# Electron affinity, ionisation energy and minimum direct gap of films that contain selenium

This entry covers 13 films that contain selenium. Their electron affinity, ionisation energy and minimum direct gap were calculated with LAK, using VASP 6.6.1. Before these calculations, each structure had been relaxed with PBE.

| crystal | crystal structure | film | electron affinity (eV) | ionisation energy (eV) | minimum direct gap (eV) |
|---|---|---|---|---|---|
| MgSe(110) | rock salt | 5.8 Å | 4.084 | 4.81 | 0.8 |
| Ge2Sn2Te3Se(010) | Cm | 10.8 Å | 3.938 | 4.70 | 0.8 |
| Cd3Se2S(110) | Cmc2_1 | 4.2 Å | 3.696 | 6.30 | 2.6 |
| Pb2TeSe(11-20) | R-3m | 9.0 Å | 3.576 | 4.95 | 1.4 |
| PbSe(110) | rock salt | 13.1 Å | 3.506 | 4.90 | 1.4 |
| Pb6SeS5(10-10) | P-3m1 | 3.7 Å | 3.449 | 4.67 | 1.4 |
| MgZnSe2(11-20) | R3m | 8.3 Å | 3.397 | 6.38 | 3.0 |
| NaBiTeSe(11-20) | R3m | 8.7 Å | 3.394 | 5.05 | 1.8 |
| SnPb2Se2S(11-20) | P3m1 | 8.6 Å | 3.274 | 4.58 | 1.5 |
| Pb2SeS(11-20) | R-3m | 8.6 Å | 3.197 | 4.87 | 1.8 |
| Mg3Te2Se(10-10) | – | 12 Å, Se at the surface | 3.007 | 6.14 | 3.2 |
| SrSnSe2(11-20) | R-3m | 8.8 Å | 2.339 | 4.19 | 1.9 |
| BaSeO4(100) | Pnma | 9.2 Å | 1.848 | 6.16 | 4.4 |

Sorting by electron affinity roughly sorts by minimum direct gap in the opposite direction. The match is not exact. Cd3Se2S(110) and SnPb2Se2S(11-20) do not fit the tendency. The electron affinity is 3.696 eV for Cd3Se2S(110) and 3.274 eV for SnPb2Se2S(11-20). The minimum direct gap is 2.6 eV for Cd3Se2S(110) and 1.5 eV for SnPb2Se2S(11-20), so the minimum direct gap of Cd3Se2S(110) is larger. Pb6SeS5(10-10) and MgZnSe2(11-20) have nearly the same electron affinity, at 3.449 eV and 3.397 eV. Their minimum direct gap differs clearly, at 1.4 eV and 3.0 eV.